The density of states near the Fermi level, mean nearest-neighbour distance and Fermi velocity of 8 crystals that contain silver were calculated with WC. The program was GPAW 26.7.0. The results are in the table.

| crystal | DOS within 0.2 eV of the Fermi level (states/eV per atom) | mean nearest-neighbour distance (Å) | mean Fermi velocity (×10⁵ m/s) |
|---|---|---|---|
| MgAg (CsCl type) | 0.277 | 2.8464 | 12.671 |
| GaAg (CsCl type) | 0.359 | 2.8047 | 11.590 |
| TiAlAg2 (P4mm) | 0.619 | 2.7851 | 3.894 |
| AgPt (P4/nmm) | 0.869 | 2.7797 | 4.067 |
| ZnAg (CsCl type) | 0.243 | 2.7034 | 14.646 |
| CuAgSb2 (P-3m1) | 0.430 | 2.7022 | 7.706 |
| CoAg (CsCl type) | 1.105 | 2.6143 | 3.041 |
| CuAgGe2 (P-3m1) | 0.355 | 2.5157 | 9.235 |

Sort the crystals by density of states near the Fermi level. The Fermi velocity then mostly falls. So a higher density of states near the Fermi level tends to mean a lower Fermi velocity. Not every pair follows the trend. Take GaAg and CuAgGe2, with a density of states near the Fermi level of 0.359 states/eV per atom and 0.355 states/eV per atom. The Fermi velocity values are 11.590 ×10⁵ m/s and 9.235 ×10⁵ m/s. So the Fermi velocity of GaAg is higher, against the trend. The Fermi velocity ranges from 3.041 ×10⁵ m/s for CoAg to 14.646 ×10⁵ m/s for ZnAg.